What you see in the table are the Poisson's ratio and Young's modulus of 11 crystals of space group Pm that contain sulfur, calculated with rVV10 using the unnamed plane-wave code.

```
crystal,Poisson's ratio,Young's modulus (GPa)
Ge4SeS3,0.252,45
Bi3SbSe4S2,0.258,55
ReMoSeS3,0.261,71
Ge2SeS,0.261,56
ZrTiSe2S4,0.264,59
Ge4Te3S,0.265,47
Ge2Sn2TeSe2S,0.265,39
GeSnSeS,0.267,41
As3PS6,0.304,33
Pb4TeSeS2,0.308,43
Th2SeS5,0.317,38
```

If you sort by Poisson's ratio, the Young's modulus tends to drop as you go along. It is a tendency, not a strict rule. One pair that breaks the pattern is ZrTiSe2S4 and Ge4SeS3. The Poisson's ratio of ZrTiSe2S4 is 0.264 and that of Ge4SeS3 is 0.252, yet the Young's modulus of ZrTiSe2S4, 59 GPa, is higher than the 45 GPa of Ge4SeS3.

The same thing happens with Pb4TeSeS2 and Ge2Sn2TeSe2S. Pb4TeSeS2 has a higher Poisson's ratio than Ge2Sn2TeSe2S (0.308 versus 0.265), and still its Young's modulus is higher, 43 GPa compared with 39 GPa. The Young's modulus is highest for ReMoSeS3 (71 GPa) and lowest for As3PS6 (33 GPa). ZrTiSe2S4 (0.264) and Ge2Sn2TeSe2S (0.265) are close in Poisson's ratio. In Young's modulus they are clearly apart, at 59 GPa and 39 GPa.